# Effective electron mass, effective hole mass and band gap of crystals of three elements

I calculated the effective electron mass, effective hole mass and band gap of 10 crystals of three elements with RPBE+D3, using GPAW, and the table lists the results. The structures used here had been relaxed beforehand with PBEsol, not with the method of the calculations themselves. The mean atomic mass in the table is not a result of the calculations. It follows directly from the formula.

```
crystal           electron mass (mₑ)  mean atomic mass (u)  hole mass (mₑ)  band gap (eV)
Zn3CdO4 (Amm2)                 0.126                 46.57            0.30           0.46
AlGa2Sb3 (I-4m2)               0.040                 88.62            0.09           0.54
AlIn2N3 (Imm2)                 0.100                 49.77            0.24           0.62
Al4SbAs3 (Cm)                  0.136                 56.81            0.28           1.02
AlGa2As3 (I-4m2)               0.067                 65.20            0.15           1.04
IClO (R-3)                     0.683                 59.45            1.22           1.10
Al2AsP (Pm)                    0.310                 39.96            0.30           1.39
Mg3CdO4 (Amm2)                 0.331                 31.17            1.34           1.94
Si3GeO8 (C2/m)                 0.441                 23.74            1.29           3.97
SrPbF4 (R-3m)                  0.622                 61.80            4.70           4.74
```

- No crystal here exceeds the effective electron mass of IClO, which is 0.683 mₑ, and none falls below that of AlGa2Sb3, which is 0.040 mₑ.
- On the whole, the effective hole mass is larger where the effective electron mass is larger.
- The effective hole mass of IClO is smaller than that of Mg3CdO4 (1.22 mₑ against 1.34 mₑ), even though IClO has the larger effective electron mass (0.683 mₑ against 0.331 mₑ).
- The 5 crystals that contain aluminium have a mean effective electron mass of 0.131 mₑ. The others average 0.441 mₑ.